Unnamed-code calculations at the r2SCAN+rVV10 level provide the effective electron mass, minimum direct gap and density listed here for 8 crystals that contain rubidium.

| crystal | structure | electron mass (mₑ) | minimum direct gap (eV) | density (g/cm³) |
|---|---|---|---|---|
| RbPb2AsBr2 | P-6m2 | 0.167 | 0.43 | 6.2 |
| Rb4Ni3Pd3S8 | C2 | 1.034 | 1.23 | 4.4 |
| Rb3W2Cl9 | P6_3/mmc | 6.704 | 1.33 | 4.3 |
| RbVCrO6 | Imma | 0.490 | 1.10 | 4.1 |
| RbKAl2Br8 | Cmmm | 0.376 | 2.88 | 3.6 |
| RbKAl2F8 | Cmmm | 0.515 | 8.27 | 3.5 |
| RbKAl2Cl8 | Cmmm | 0.528 | 4.44 | 2.5 |
| RbKAl2H8 | Cmmm | 0.413 | 3.12 | 2.2 |

In most cases, the crystals whose density is higher have a smaller minimum direct gap. Compared with RbKAl2H8, RbKAl2F8 has the higher density (3.5 g/cm³ against 2.2 g/cm³), yet its minimum direct gap, at 8.27 eV against 3.12 eV, is larger. Of the crystals in the table, 4 contain potassium. Their mean density is 3.0 g/cm³, while the remaining ones average 4.8 g/cm³.